## Table of volume per atom, formation energy and minimum direct gap for crystals of space group Cm

Below are 11 crystals of space group Cm with their volume per atom, formation energy and minimum direct gap. All values were calculated with PBE using the unnamed plane-wave code.

| crystal | volume per atom (Å³) | formation energy (eV/atom) | minimum direct gap (eV) |
|---|---|---|---|
| Y2TaAsO8 | 12.44 | -2.66 | 3.2 |
| Ca2ZnCdO4 | 15.64 | -2.01 | 1.6 |
| MgCd3O4 | 15.63 | -1.39 | 0.4 |
| Zn4CdGeO6 | 13.61 | -1.22 | 1.4 |
| Al3Ga2InN6 | 11.84 | -0.77 | 1.9 |
| Na4GeCS6 | 24.43 | -0.62 | 1.4 |
| Al2Ga3InN6 | 12.03 | -0.62 | 1.7 |
| Cd7HgSe2S6 | 27.03 | -0.59 | 0.6 |
| Al3In2BN6 | 11.43 | -0.54 | 1.7 |
| AlGa3As2P2 | 22.21 | -0.41 | 1.0 |
| SiGe | 21.97 | 0.02 | 0.5 |

Crystals with a larger volume per atom mostly have a smaller minimum direct gap. Compare Na4GeCS6 with MgCd3O4: volume per atom 24.43 Å³ against 15.63 Å³, minimum direct gap 1.4 eV against 0.4 eV. The volume per atom of Na4GeCS6 is larger, yet its minimum direct gap is larger. Likewise, Y2TaAsO8 and Al3In2BN6 do not follow the trend. Of the two, Y2TaAsO8 has the larger volume per atom (12.44 Å³ against 11.43 Å³), while its minimum direct gap, 3.2 eV, is larger than the 1.7 eV of Al3In2BN6. Compare Ca2ZnCdO4 and MgCd3O4: volume per atom 15.64 Å³ and 15.63 Å³, minimum direct gap 1.6 eV and 0.4 eV. Similar in one, clearly apart in the other. Volume per atom ranges from 11.43 Å³ for Al3In2BN6 to 27.03 Å³ for Cd7HgSe2S6.